### Maximum zone-centre phonon frequency without LO shift and shear modulus of crystals of space group Immm that contain ruthenium

We calculated the maximum zone-centre phonon frequency without LO shift and shear modulus of 9 crystals of space group Immm that contain ruthenium with MACE-MPA-0. The calculations were run in MACE 0.3.16. The results are in the table.

| crystal | max. phonon at Γ, no LO shift (cm⁻¹) | shear modulus (GPa) |
|---|---|---|
| Cu2Ru | 201.22 | 57 |
| Rh2Ru | 178.61 | 174 |
| NiRu2Si6 | 413.02 | 42 |
| CoRu2Si6 | 386.73 | 60 |
| Nb3RuO8 | 628.68 | 73 |
| Mn2Ru3 | 186.84 | 121 |
| TaNbCoRu5 | 214.36 | 102 |
| Ga3RuC4 | 899.48 | 40 |
| Mg3RuC4 | 1040.16 | 54 |

In most cases, a higher maximum zone-centre phonon frequency without LO shift goes with a lower shear modulus. There may be exceptions. Nb3RuO8 does not fit the trend when compared with Cu2Ru. It has the higher maximum zone-centre phonon frequency without LO shift of the two (628.68 cm⁻¹ and 201.22 cm⁻¹). However, its shear modulus is higher (73 GPa and 57 GPa). The maximum zone-centre phonon frequency without LO shift is highest for Mg3RuC4, at 1040.16 cm⁻¹. It is lowest for Rh2Ru, at 178.61 cm⁻¹.